### Results for crystals of four elements (minimum direct gaps)

For this table I ran VASP with mBJ on 8 crystals of four elements and took their minimum direct gaps from the output. The crystal structures I started from were relaxed with PBEsol. Keep in mind that the mean atomic mass is not a computed result. It is fixed by the composition.

| crystal | mean atomic mass (u) | minimum direct gap (eV) |
|---|---|---|
| ScZnGaO4 (Imma) | 34.87 | 4.8 |
| SiGe2SnO8 (Immm) | 35.00 | 3.8 |
| Al3Ga3WO12 (R3) | 35.05 | 4.1 |
| InNi2SbO6 (R3) | 45.00 | 2.1 |
| BaSrZr2O6 (Imm2) | 50.34 | 4.6 |
| Hf2SiPbO8 (I-4m2) | 60.02 | 3.5 |
| GaCdSbS4 (I-4) | 61.73 | 1.8 |
| TaCu3Se3S (R3m) | 80.07 | 2.2 |

As far as I can see, minimum direct gap tends to drop as mean atomic mass rises in this set. An exception I noticed is BaSrZr2O6: its mean atomic mass of 50.34 u is above the 35.00 u of SiGe2SnO8, but its minimum direct gap, 4.6 eV, is larger than the 3.8 eV I get for SiGe2SnO8. ScZnGaO4 comes out on top in minimum direct gap at 4.8 eV, while GaCdSbS4 sits at the bottom with 1.8 eV.

These results don't show which of the crystals can be made. Some of them exist only on paper.